This table covers 9 crystals that contain bismuth. For each, it gives the formation energy, minimum optical phonon frequency and density. We calculated them with PBEsol in the unnamed code.

| crystal | structure | formation energy (eV/atom) | min. optical phonon at Γ (cm⁻¹) | density (g/cm³) |
|---|---|---|---|---|
| Th2BiIO2 | P4mm | -2.421 | 74 | 10.475 |
| Lu4BiSbS4 | P4/mmm | -1.218 | -29 | 7.792 |
| Ga4BiSbAs2 | Pmm2 | -0.129 | 40 | 6.011 |
| Lu4Bi3P | Pm-3m | -0.847 | 20 | 10.541 |
| Ca3Ag3Bi2P | P-6 | -0.647 | 51 | 7.096 |
| Bi4AsIO4 | C2/m | -0.911 | -28 | 9.365 |
| SrAgBiSe3 | P2_1/m | -0.852 | 32 | 6.706 |
| GaBiS3 | R3c | -0.442 | 52 | 5.697 |
| LiBiSe3 | R-3c | -0.236 | -87 | 6.251 |

Crystals with a higher formation energy mostly have a lower density. Lu4Bi3P and Lu4BiSbS4 break the pattern. The formation energy is -0.847 eV/atom for Lu4Bi3P and -1.218 eV/atom for Lu4BiSbS4. The density is 10.541 g/cm³ for Lu4Bi3P and 7.792 g/cm³ for Lu4BiSbS4, so that of Lu4Bi3P is higher. Lu4Bi3P and SrAgBiSe3 match closely in formation energy (-0.847 eV/atom, -0.852 eV/atom). Yet the density of Lu4Bi3P is 10.541 g/cm³, while that of SrAgBiSe3 is 6.706 g/cm³. The formation energy is highest for Ga4BiSbAs2, at -0.129 eV/atom. It is lowest for Th2BiIO2, at -2.421 eV/atom.

Negative values in the phonon table mark imaginary frequencies. Where they occur, the structure is not stable in this form.